Below are 15 crystals of space group P-6m2 with their density, longitudinal speed of sound, mean nearest-neighbour distance and elastic constant C33. All values were calculated in VASP at the LDA level.

```
crystal     density (g/cm³)  longitudinal speed of sound (km/s)  mean nearest-neighbour distance (Å)  C33 (GPa)
CsBa2PI2                4.7                               2.978                               3.3865         50
Ba2AgAuBi2              9.0                               3.025                               3.0634         50
Y4As2S3                 4.6                               5.042                               2.6969        139
Y4AsPS3                 4.4                               5.245                               2.6880        141
NaNbSeS                 5.2                               5.384                               2.5905        138
NaTaSeS                 7.2                               4.620                               2.5880        137
NaVSeS                  4.6                               5.686                               2.4959        147
SiSn                    4.6                               4.945                               2.4709        140
Al6NiRu                 4.6                               6.568                               2.4537        298
SiGe                    4.0                               6.361                               2.3706        195
Cr3Ge2                  7.6                               6.318                               2.2992        372
TaNbN2                 11.9                               7.647                               2.2044        863
LaScO3                  4.3                               6.429                               2.1902        359
WMo3N4                 11.2                               8.026                               2.1425        834
Sc2AlGaO6               4.5                               8.790                               1.9222        316
```

In the series NaVSeS 147 GPa, NaNbSeS 138 GPa, NaTaSeS 137 GPa, where a single element is exchanged down its group, each step reduces the elastic constant C33. In crystals whose elastic constant C33 is higher, the longitudinal speed of sound is mostly higher. Cr3Ge2 goes against this: its elastic constant C33 is higher than that of Al6NiRu (372 GPa against 298 GPa), yet its longitudinal speed of sound of 6.318 km/s is lower than the 6.568 km/s of Al6NiRu.